Below are distance to the site's neighbours and change in volume per atom of 11 point defects in crystals that contain germanium. None of the values is measured. They were computed in GPAW 26.7.0 with PBE+D3(BJ).

```
crystal	crystal structure	defect	mean distance to neighbours (Å)	change in volume (%)
GeP	C2/m	Al-doped, cell of 36 atoms	2.40	0.141
GePb3C2	P3m1	25% B	2.35	0.252
GeSn4Se5S5	P3m1	25% Bi	2.83	1.062
GeSnS4	P3m1	25% Cl	2.68	6.397
ZrGeSeS3	P3m1	16.7% P	2.62	-2.306
Si6GeC5	Pmm2	20% B	2.02	3.709
Ge4SeS7	P3m1	14.3% P	2.53	-0.502
GeSeS	P-3m1	In-doped, cell of 24 atoms	2.57	0.094
Ge2Se3S	P3m1	Sb-doped, cell of 24 atoms	2.54	1.826
HfTiGe2O8	Pmm2	6.25% Cl	2.50	0.390
Ge2CO2	I-4m2	F-doped, −0.5% biaxial strain in the (001) plane, cell of 25 atoms	1.98	2.166
```

In this set, the distance to the site's neighbours does not follow the change in volume per atom in any clear way. GeSn4Se5S5 with 25% Bi has the largest distance to the site's neighbours in the table: 2.83 Å. F-doped Ge2CO2 has the smallest: 1.98 Å.